We calculated the band gaps of 7 crystals of space group R-3m with PBE, using Quantum ESPRESSO 7.5. The results are summarized in the table. Before these calculations, all structures were relaxed with PBEsol. Mean atomic masses are derived from the formulas and are not outputs of the calculations.

```
crystal,band gap (eV),mean atomic mass (u)
KYF4,7.37,34
KYSe2,1.87,71
HfTiO4,1.56,48
Sc4InN5,0.47,36
InTlS2,0.45,96
W4Mo,0.00,166
Sr2InTlHg4,0.00,162
```

On the whole, the band gap and the mean atomic mass move in opposite directions: a larger band gap mostly goes with a lower mean atomic mass. One exception is KYSe2. Its band gap of 1.87 eV is larger than the 0.47 eV of Sc4InN5, but its mean atomic mass, 71 u, is higher than that of Sc4InN5, 36 u. The 3 crystals that contain indium have a mean band gap of 0.31 eV, while the others have a mean of 2.70 eV.